For 15 crystals of four elements, the table gives the Debye temperature, Poisson's ratio and Young's modulus as calculated with PBEsol in VASP 6.6.1. The mean atomic mass is not a result of the calculations. It follows directly from the formula.

```
crystal     structure  elastic Debye temperature (K)  mean atomic mass (u)  Poisson's ratio  Young's modulus (GPa)
Cd3HgTe3S          Pm                          155.5                   119             0.36                   36.6
InCd2AgSe4      I-42m                          178.7                    95             0.37                   40.7
GaInTeS        Pmn2_1                          219.7                    86             0.21                   52.8
YGaCu2O4        P-3m1                          359.2                    44             0.38                   96.9
Ga4SbAsP2       P-42m                          345.3                    67             0.25                  107.3
LiAgSnN2        P-4m2                          353.9                    52             0.31                  107.4
Ba2LiBrO6       Fm-3m                          403.8                    46             0.28                  122.8
Al3B2As3P2        R3m                          485.1                    39             0.26                  133.1
ScGaInN3         Imm2                          439.0                    45             0.34                  145.5
Mg2HfTiO6          R3                          571.5                    37             0.28                  212.3
HfVSn2O8         Immm                          534.5                    50             0.31                  244.4
YMgNO          P4/mmm                          698.2                    36             0.21                  278.4
BaGe2PbO6       Fm-3m                          537.3                    59             0.23                  279.7
HfNbNO3          P2_1                          545.6                    56             0.29                  289.2
NbCoIrRu         Pmmm                          476.9                   111             0.27                  408.8
```

A higher Young's modulus mostly goes with a higher Debye temperature in this table. The tendency does not hold for NbCoIrRu and Mg2HfTiO6: NbCoIrRu has the higher Young's modulus, 408.8 GPa against 212.3 GPa, but a lower Debye temperature, 476.9 K against 571.5 K. NbCoIrRu has the highest Young's modulus in the table, 408.8 GPa, and Cd3HgTe3S the lowest, 36.6 GPa. For the 3 crystals that contain indium, the Young's modulus averages 79.7 GPa. The other crystals average 193.1 GPa.